The table lists Debye temperature, density and Young's modulus for 17 crystals that contain oxygen. We compute every value with SevenNet-l3i5, running SevenNet 0.13.0.

| crystal | elastic Debye temperature (K) | density (g/cm³) | Young's modulus (GPa) |
|---|---|---|---|
| ScTaSi2O8 (I-4m2) | 655.4 | 5.328 | 261.83 |
| HfSi2SnO8 (P-1) | 651.0 | 6.562 | 299.92 |
| Na2TaNbO6 (P4/mmm) | 605.9 | 5.411 | 251.77 |
| Ca3ZnO4 (P4/mmm) | 580.4 | 3.924 | 168.32 |
| Zr2NbO6 (Immm) | 536.8 | 6.116 | 214.17 |
| Ti2NbWO8 (Immm) | 511.5 | 5.968 | 191.72 |
| ScAlCu2O4 (P-3m1) | 485.0 | 4.698 | 136.36 |
| Li2TaNbO6 (Pmm2) | 480.6 | 4.925 | 146.65 |
| LiCuO2 (C2/m) | 455.6 | 4.352 | 97.87 |
| Ta2ZnO6 (P4_2/mnm) | 447.3 | 8.128 | 200.80 |
| ZrO2 (I4_1/amd) | 388.1 | 4.587 | 103.08 |
| Mg2ZnCd3O6 (P2/m) | 380.6 | 6.128 | 113.35 |
| Ca2In2O5 (Pmm2) | 355.9 | 4.467 | 86.07 |
| BaTiSnPbO6 (Aem2) | 292.2 | 6.509 | 77.80 |
| Nb2CO (R-3m) | 290.7 | 7.663 | 82.11 |
| La4Se3SO4 (Cm) | 283.7 | 5.945 | 85.41 |
| SrZnTeO (Cmcm) | 237.9 | 5.483 | 57.88 |

If we scan the Debye temperature column, ScTaSi2O8 comes out on top and SrZnTeO ends up at the bottom. The table shows a clear tendency. Crystals whose Debye temperature is higher mostly have a Young's modulus that is higher too. Not every pair follows it. ScAlCu2O4 has a Debye temperature of 485.0 K and Ta2ZnO6 one of 447.3 K, but the Young's modulus of ScAlCu2O4 is 136.36 GPa, which is lower than the 200.80 GPa of Ta2ZnO6. The 4 crystals that contain tantalum have a mean Debye temperature of 547.3 K, and the others have one of 419.2 K. Keep in mind that calculations like these cannot show whether every one of these crystals can be made. Some exist only on paper.